The following table holds the work function and mean nearest-neighbour distance of 10 films that contain sulfur. Each value was obtained from a PBEsol calculation in VASP.

```
crystal       crystal structure                     film  work function (eV)  mean nearest-neighbour distance (Å)
PdSeS(010)               Pca2_1                   17.1 Å                 5.1                                 2.28
MnS2(001)                  Pa-3                   10.9 Å                 4.9                                 2.22
Ti3SO5(100)                   –   14 Å, S at the surface                 6.1                                 1.96
NiS(11-20)                  R3m                    4.7 Å                 5.1                                 2.19
YScS2(001)                    –  11 Å, Sc at the surface                 3.0                                 2.61
LuSc2S3(110)                  –  11 Å, Lu at the surface                 3.1                                 2.56
Ta4SeS(110)                P4mm                    4.7 Å                 4.1                                 2.57
YTi2S4I(101)             P4/mmm                   12.4 Å                 4.8                                 2.40
TiNbS4(100)                Cmmm                   12.5 Å                 5.3                                 2.36
RuSbS(001)               P2_1/c                    8.6 Å                 4.7                                 2.36
```

The work function ranges from 3.0 eV for YScS2(001) to 6.1 eV for Ti3SO5(100). Crystals with a larger mean nearest-neighbour distance tend to have a smaller work function. TiNbS4(100) and MnS2(001) form an exception. The mean nearest-neighbour distance of TiNbS4(100) (2.36 Å) is larger than that of MnS2(001) (2.22 Å). Even so, the work function of TiNbS4(100) (5.3 eV) is larger than that of MnS2(001) (4.9 eV). Averaged over the 3 crystals that contain titanium, the work function is 5.4 eV. For the remaining crystals the mean is 4.3 eV.